# Maximum atomic spin moments of crystals that contain iron

In this section we compare 7 crystals that contain iron. With PBE in CP2K, we calculate their maximum atomic spin moments, which the table lists. For the geometry, we rely on a prior relaxation with LDA. The column for mean atomic mass needs no calculation, since the formula alone determines it.

| crystal | structure | mean atomic mass (u) | max. spin moment of an atom (μB) |
|---|---|---|---|
| MnAlFe2 | Heusler | 48.4 | 2.268 |
| ScGa6Fe6 | Immm | 61.4 | 1.877 |
| Cs2TlFeF6 | Fm-3m | 64.0 | 4.297 |
| ZrGa6Fe6 | Immm | 65.0 | 1.867 |
| Zr2Fe3Ge | P6_3/mmc | 70.4 | 1.701 |
| HfGa6Fe6 | Immm | 71.7 | 1.835 |
| Ta2MnFe | P4/mmm | 118.2 | 1.036 |

At 4.297 μB, the maximum atomic spin moment of Cs2TlFeF6 is the largest maximum atomic spin moment in the table. The smallest maximum atomic spin moment belongs to Ta2MnFe, with 1.036 μB. The mean atomic mass and the maximum atomic spin moment mostly move in opposite directions: a higher mean atomic mass usually comes with a smaller maximum atomic spin moment. Cs2TlFeF6 does not follow this trend. Its mean atomic mass is higher than that of MnAlFe2 (64.0 u against 48.4 u), but its maximum atomic spin moment is larger (4.297 μB against 2.268 μB). The mean atomic mass is almost the same for Cs2TlFeF6 (64.0 u) and ZrGa6Fe6 (65.0 u). Their maximum atomic spin moments, 4.297 μB and 1.867 μB, are clearly different.